Calculated maximum gap near the Fermi level and maximum shift of a host atom of point defects in crystals that contain silver

The table below lists the maximum gap near the Fermi level and maximum shift of a host atom of 9 point defects in crystals that contain silver, all calculated with r2SCAN+D3(BJ)-ATM in the unnamed code.

```json
[
  {"crystal": "In5AgSe4S4", "crystal structure": "P-42m", "defect": "In vacancy (next to 4 S), cell of 27 atoms", "max. gap near the Fermi level (eV)": 1.19, "max. shift of a host atom (Å)": 0.144},
  {"crystal": "ScZrAgSe4", "crystal structure": "Imma", "defect": "Sc vacancy, cell of 27 atoms", "max. gap near the Fermi level (eV)": 0.58, "max. shift of a host atom (Å)": 0.158},
  {"crystal": "In2CuAgS4", "crystal structure": "P-4m2", "defect": "Ag vacancy, cell of 31 atoms", "max. gap near the Fermi level (eV)": 0.77, "max. shift of a host atom (Å)": 0.166},
  {"crystal": "InAgGeSe4", "crystal structure": "I-4", "defect": "Ag vacancy, cell of 34 atoms", "max. gap near the Fermi level (eV)": 1.46, "max. shift of a host atom (Å)": 0.199},
  {"crystal": "Ga2Ag2Te3S", "crystal structure": "C2", "defect": "Ga vacancy, cell of 31 atoms", "max. gap near the Fermi level (eV)": 0.95, "max. shift of a host atom (Å)": 0.338},
  {"crystal": "SrAgBiSe3", "crystal structure": "P2_1/m", "defect": "Se vacancy (next to 1 Ag, 2 Bi and 3 Sr), cell of 23 atoms", "max. gap near the Fermi level (eV)": 1.37, "max. shift of a host atom (Å)": 0.565},
  {"crystal": "AgCl", "crystal structure": "rock salt", "defect": "Li interstitial, cell of 33 atoms", "max. gap near the Fermi level (eV)": 1.22, "max. shift of a host atom (Å)": 0.790},
  {"crystal": "CuAgBr2", "crystal structure": "P-4m2", "defect": "Br vacancy, cell of 31 atoms", "max. gap near the Fermi level (eV)": 1.80, "max. shift of a host atom (Å)": 1.175},
  {"crystal": "AgCNO", "crystal structure": "Cmcm", "defect": "Ag interstitial, cell of 33 atoms", "max. gap near the Fermi level (eV)": 1.79, "max. shift of a host atom (Å)": 1.579}
]
```

Here maximum gap near the Fermi level and maximum shift of a host atom go hand in hand. Where the maximum gap near the Fermi level is larger, the maximum shift of a host atom is usually larger too. Compare the In vacancy in In5AgSe4S4 with the Ag vacancy in In2CuAgS4. The In vacancy in In5AgSe4S4 has a larger maximum gap near the Fermi level, 1.19 eV against 0.77 eV, and still its maximum shift of a host atom, at 0.144 Å, is smaller than that of the Ag vacancy in In2CuAgS4, at 0.166 Å. Split the table in two. The 3 crystals that contain indium average 0.170 Å in maximum shift of a host atom, the others 0.767 Å.